Calculated Young's modulus, bulk modulus and formation energy for 9 crystals of four elements are tabulated here. Method: PBE, program: unnamed code.

| crystal | structure | Young's modulus (GPa) | bulk modulus (GPa) | formation energy (eV/atom) |
|---|---|---|---|---|
| LaYAl2O6 | P-3m1 | 152.7 | 156 | -3.120 |
| SrHf2SnO6 | Pmm2 | 149.5 | 126 | -2.879 |
| La2NiSnO6 | P2_1/c | 149.2 | 140 | -2.343 |
| MgZn3Cd2O6 | C2 | 87.0 | 112 | -1.453 |
| YCd4AsO4 | P4/mmm | 85.7 | 82 | -1.236 |
| AlGaIn2Sb4 | Cm | 58.3 | 41 | -0.135 |
| Ba6BiSbN2 | P-6m2 | 27.6 | 26 | -0.850 |
| K4ZnBiAs | R3m | 15.0 | 13 | -0.410 |
| NaCuAg2I4 | P-42m | 14.9 | 23 | -0.563 |

The formation energy is highest for AlGaIn2Sb4 and lowest for LaYAl2O6, at -0.135 eV/atom and -3.120 eV/atom. Where the bulk modulus is higher, the formation energy is lower in most cases. Not every pair follows this. For AlGaIn2Sb4 the bulk modulus is 41 GPa, for NaCuAg2I4 it is 23 GPa, yet the formation energy of AlGaIn2Sb4, at -0.135 eV/atom, is higher than the -0.563 eV/atom of NaCuAg2I4. Of the entries, 5 contain oxygen. Their formation energy averages -2.206 eV/atom, that of the others -0.489 eV/atom.